Tantalum vacancies: defect formation energy, maximum shift of a host atom, outward shift of the neighbours and density of states near the Fermi level

Each row of the table is one of 7 tantalum vacancies. The columns hold defect formation energy, maximum shift of a host atom, outward shift of the neighbours and density of states near the Fermi level. These were obtained from calculations with PBEsol in VASP.

| crystal | crystal structure | defect | defect formation energy (eV) | max. shift of a host atom (Å) | mean outward shift of neighbours (Å) | DOS within 0.4 eV of the Fermi level (states/eV per atom) |
|---|---|---|---|---|---|---|
| Zr2Ta3 | R-3m | Ta vacancy (14-fold site), cell of 34 atoms | 2.554 | 1.409 | -0.152 | 1.28 |
| Ta | bcc | Ta vacancy, cell of 31 atoms | 3.010 | 0.148 | -0.148 | 1.18 |
| Ta3Ni2Si | Fd-3m | Ta vacancy, cell of 23 atoms | 2.676 | 0.066 | -0.031 | 0.87 |
| Ta2VC3 | I4/mmm | Ta vacancy, cell of 29 atoms | 4.968 | 0.154 | 0.018 | 0.38 |
| ScTaInC | P-6m2 | Ta vacancy, cell of 31 atoms | 4.980 | 0.098 | 0.077 | 0.51 |
| TaC | P6_3mc | Ta vacancy (site 2 of 3), cell of 35 atoms | 4.683 | 0.397 | 0.186 | 0.41 |
| TaNbC2 | P-6 | Ta vacancy (site 2 of 3), cell of 35 atoms | 7.015 | 1.035 | 0.416 | 0.34 |

The outward shift of the neighbours and the density of states near the Fermi level mostly move in opposite directions. Where the outward shift of the neighbours is larger, the density of states near the Fermi level is usually lower. The tendency does not hold for every pair. For the Ta vacancy in ScTaInC, the outward shift of the neighbours is larger than for the Ta vacancy in Ta2VC3 (0.077 Å and 0.018 Å), but the density of states near the Fermi level is higher (0.51 states/eV per atom and 0.38 states/eV per atom). Of the crystals in the table, 4 contain carbon. Their mean outward shift of the neighbours is 0.174 Å. For the rest the mean is -0.110 Å. The defects considered here are neutral. Atoms removed or added are exchanged with the pure elements.